# Density of states near the Fermi level, formation energy and mean nearest-neighbour distance in crystals that contain sulfur, computed values

Calculated values only: density of states near the Fermi level, formation energy and mean nearest-neighbour distance of 18 crystals that contain sulfur, obtained with VASP 6.6.1 at the PBEsol level.

| crystal | structure | DOS within 0.2 eV of the Fermi level (states/eV per atom) | formation energy (eV/atom) | mean nearest-neighbour distance (Å) |
|---|---|---|---|---|
| V2SO2 | I4_1md | 0.76 | -1.5780 | 1.948 |
| BaMoSO2 | P4/mmm | 0.45 | -1.8665 | 2.283 |
| CaYSbS | P4/mmm | 0.05 | -1.5809 | 2.954 |
| VS2 | Pnnm | 0.53 | -0.8748 | 2.312 |
| Rb4WS4 | P-43m | 1.08 | -0.7673 | 2.748 |
| BaCuSnS4 | I4mm | 0.66 | -0.5349 | 2.582 |
| TaVS5 | Pm | 0.49 | -0.5454 | 2.282 |
| HfMoS5 | I4mm | 0.54 | -0.4453 | 2.273 |
| LaS | rock salt | 0.55 | -2.2453 | 2.902 |
| YCoS3 | cubic perovskite | 1.08 | -0.8299 | 2.385 |
| MgCu4SeS4 | R3m | 0.73 | -0.3830 | 2.249 |
| Na2Mn2CS | P4mm | 0.65 | -0.2152 | 2.318 |
| Rh3Pb2S2 | R-3m | 0.52 | -0.4118 | 2.456 |
| SrAg4CS | P-6m2 | 0.23 | 0.4977 | 2.333 |
| HfNbS4 | P-4m2 | 0.75 | -1.0052 | 2.488 |
| Ti2SeS | P-6m2 | 0.53 | -1.3878 | 2.484 |
| VPbS3 | cubic perovskite | 0.68 | -0.4978 | 2.490 |
| NbS2 | rutile | 0.52 | -0.9539 | 2.409 |

Compare V2SO2 and CaYSbS. Their formation energies almost match (-1.5780 eV/atom, -1.5809 eV/atom), while their densities of states near the Fermi level differ clearly (0.76 states/eV per atom, 0.05 states/eV per atom). The formation energy and the density of states near the Fermi level do not follow each other in any clear way here.